# Sheets that contain lead: calculated band gap and electron affinity

This table lists 6 sheets that contain lead together with their band gap and electron affinity, each computed with LDA as implemented in GPAW. The crystal structures had previously been relaxed with rev-vdW-DF2.

| crystal | form | band gap (eV) | electron affinity (eV) |
|---|---|---|---|
| PbCl2 | parallel, Cl over Pb | 2.82 | 4.357 |
| PbBr2 | parallel, Br over Br | 2.53 | 4.326 |
| PbI2 | 3 layers | 2.21 | 3.896 |
| SnPbBr4 | 2 layers | 2.04 | 4.670 |
| PbSe | single layer | 1.12 | 3.600 |
| GePbPBr | 2 layers | 0.52 | 4.949 |

The band gap and the electron affinity do not appear to be related in any systematic way here. Values of the electron affinity range from 3.600 eV for PbSe to 4.949 eV for GePbPBr.